### Table of distance to the site's neighbours and change in volume per atom for point defects in crystals that contain indium

The table lists the distance to the site's neighbours and change in volume per atom of 9 point defects in crystals that contain indium, calculated with PBEsol in VASP 6.6.1.

| crystal | crystal structure | defect | mean distance to neighbours (Å) | change in volume (%) |
|---|---|---|---|---|
| InBSb2 | P-4m2 | Ge-doped, cell of 32 atoms | 2.672 | −0.9 |
| Ga3InN4 | P3m1 | 6.25% C | 1.977 | 0.6 |
| La3InN | Pm-3m | 12.5% C | 2.553 | 0.9 |
| In4PN3 | Pmm2 | 12.5% Hg | 2.314 | 1.2 |
| GaIn2As3 | P3m1 | Sb-doped, cell of 36 atoms | 2.765 | 1.3 |
| Ga2InN3 | P3m1 | 25% Ge | 1.968 | 1.5 |
| GaInAsP | Cm | 12.5% Pb | 2.748 | 2.6 |
| Sc3In2N5 | R-3m | 6.67% S | 2.496 | 3.4 |
| AlGa3In2N6 | P3m1 | 16.7% Ge | 2.466 | 12.6 |

- For these crystals, the change in volume per atom gives no clear indication of the distance to the site's neighbours.
- Highest value of distance to the site's neighbours: Sb-doped GaIn2As3, 2.765 Å. Lowest value: Ga2InN3 with 25% Ge, 1.968 Å.
- Averaged over the 6 crystals that contain nitrogen, the distance to the site's neighbours is 2.296 Å. Averaged over the others, it is 2.728 Å.